I ran TPSS calculations in VASP on 6 point defects in crystals that contain boron, and the table below collects their change in volume per atom and density of states near the Fermi level.

| crystal | crystal structure | defect | change in volume (%) | DOS within 0.4 eV of the Fermi level (states/eV per atom) |
|---|---|---|---|---|
| W2B | I4/mcm | 25% Re, −2% biaxial strain in the (001) plane | -1.2 | 0.6 |
| V2B3 | Cmcm | 16.7% C | -1.1 | 0.5 |
| ThTiB4 | Cmmm | 12.5% C | -2.5 | 0.3 |
| TiB2 | P6/mmm | 12.5% Nb | 1.3 | 0.2 |
| InBSbN | P3m1 | Si-doped, cell of 36 atoms | 2.8 | 0.2 |
| WB3 | R-3m | 25% V | -1.7 | 0.1 |

The change in volume per atom is largest for Si-doped InBSbN and smallest for ThTiB4 with 12.5% C, at 2.8 % and -2.5 % respectively. Sorting by density of states near the Fermi level does not bring the change in volume per atom into any recognisable order.